Using rev-vdW-DF2 in Quantum ESPRESSO, we calculated the density and volume per atom of 9 crystals of space group Pm that contain sulfur, and the results are listed below. Mean atomic mass needs no calculation of the crystal. It is fixed by the formula.

| crystal | mean atomic mass (u) | density (g/cm³) | volume per atom (Å³) |
|---|---|---|---|
| TaNbS4 | 67.02 | 5.75 | 19.4 |
| Ge4Te2SeS | 82.09 | 5.38 | 25.4 |
| Ge8Te4Se3S | 85.03 | 5.48 | 25.8 |
| Ge3PbSe3S | 86.76 | 5.96 | 24.2 |
| Mo4Te3Se3SO | 87.63 | 6.79 | 21.4 |
| Ge3PbTeSe2S | 92.84 | 6.06 | 25.4 |
| Ge2Sn2Te2SeS | 93.61 | 5.62 | 27.7 |
| Ge3PbTe2SeS | 98.92 | 6.19 | 26.5 |
| Pb4TeSeS2 | 137.44 | 7.70 | 29.7 |

Crystals with a higher mean atomic mass tend to have a larger volume per atom as well, though there are exceptions. Exceptions exist. For Mo4Te3Se3SO, the mean atomic mass is 87.63 u and the volume per atom 21.4 Å³, for Ge4Te2SeS they are 82.09 u and 25.4 Å³, so the mean atomic mass of Mo4Te3Se3SO is higher while its volume per atom is smaller. The largest volume per atom in the table belongs to Pb4TeSeS2 (29.7 Å³). The smallest volume per atom belongs to TaNbS4 (19.4 Å³).